The table lists the elastic constant C13, elastic constant C11 and shear modulus of 11 crystals that contain phosphorus, as calculated with WC in GPAW 26.7.0.

```
crystal           C13 (GPa)  C11 (GPa)  shear modulus (GPa)
NbP (I4_1md)            134      345.4               114.39
AlB2AsP2 (I-4m2)         75      254.6                88.24
GaBP2 (P-4m2)            76      229.8                80.14
Al3P2N (P3m1)            60      162.3                47.32
GaP (wurtzite)           41      159.6                49.59
Al3AsP2 (I-4m2)          63      149.2                43.53
Al3AsP2 (P3m1)           44      148.8                43.54
Al3As2P (P3m1)           41      140.6                41.44
Ga5As4P (I-4)            54      123.3                43.33
InP (wurtzite)           38      114.1                31.99
CuSnPF (P4/mmm)          40      106.5                38.62
```

Crystals with a higher elastic constant C11 mostly have a higher elastic constant C13 as well. One exception is given by GaP and Ga5As4P, with values of elastic constant C11 of 159.6 GPa and 123.3 GPa and values of elastic constant C13 of 41 GPa and 54 GPa. Here the crystal with the higher elastic constant C11, GaP, has the lower elastic constant C13. The elastic constant C13 is highest for NbP and lowest for InP, with values of 134 GPa and 38 GPa respectively.